# Crystals of space group P4/mmm that contain tungsten and their minimum optical phonon frequency and elastic constant C33

This table covers 7 crystals of space group P4/mmm that contain tungsten. It shows the minimum optical phonon frequency and elastic constant C33 of each. The values were computed with SevenNet-0, using SevenNet 0.13.0.

| crystal | min. optical phonon at Γ (cm⁻¹) | C33 (GPa) |
|---|---|---|
| CoCuW2 | −67 | 564.2 |
| NiPt2W | 20 | 358.4 |
| NbW3 | 68 | 335.2 |
| Ni2W3 | 35 | 334.5 |
| Ti2Co5NiW2 | 55 | 326.8 |
| Ta3WMo2 | 64 | 298.3 |
| TaCo6W | 83 | 294.3 |

- Crystals with a higher minimum optical phonon frequency mostly have a lower elastic constant C33. This is a tendency, not a strict rule.
- An exception: NbW3 has a minimum optical phonon frequency of 68 cm⁻¹, above the 55 cm⁻¹ of Ti2Co5NiW2. Its elastic constant C33, 335.2 GPa, is higher than the 326.8 GPa of Ti2Co5NiW2.
- The highest elastic constant C33 belongs to CoCuW2, with 564.2 GPa. The lowest belongs to TaCo6W, with 294.3 GPa.

In the phonon table, imaginary frequencies appear with a minus sign. Where one appears, the structure is not stable in this form.